Calculations with MACE-MPA-0+D3(BJ) in MACE gave the elastic constant C33, formation energy and elastic constant C13 of 13 crystals that contain boron, which are listed in the table.

```
crystal     structure  C33 (GPa)  formation energy (eV/atom)  C13 (GPa)
ScAlB2N4        P-42m      413.4                       −0.96      189.4
PrSc3B4O12        R32      173.0                       −3.24       89.4
YSc3B4O12         R32      186.1                       −3.24       88.9
Ga5BN6             R3      321.7                       −0.62       78.0
B6Sb5N           P31m      218.0                        0.37       76.3
B6As5N           P31m      342.3                       −0.01       67.9
SrTi2B2O7         R32      126.2                       −2.81       60.2
SrSc2B2O7         R32      153.3                       −3.14       51.7
GaBSbP           P3m1      155.4                        0.00       34.9
AlGaB2N4        P-6m2       69.0                       −0.21       19.0
B2S3           P3_121       47.2                       −0.36       17.3
B6PN5           P-6m2       67.1                       −0.63       10.1
B2PN            P-6m2      113.7                        0.06      −13.7
```

ScAlB2N4 came out with the highest elastic constant C13 (189.4 GPa), while B2PN had the lowest (−13.7 GPa). A higher elastic constant C13 tended to go with a higher elastic constant C33 in this table. PrSc3B4O12 and B6As5N did not fit this. The elastic constant C13 of PrSc3B4O12 was higher (89.4 GPa against 67.9 GPa), but its elastic constant C33, 173.0 GPa, was lower than the 342.3 GPa of B6As5N. Of the crystals in the table, 4 contain scandium. Their mean elastic constant C13 was 104.9 GPa, against 38.9 GPa for the others.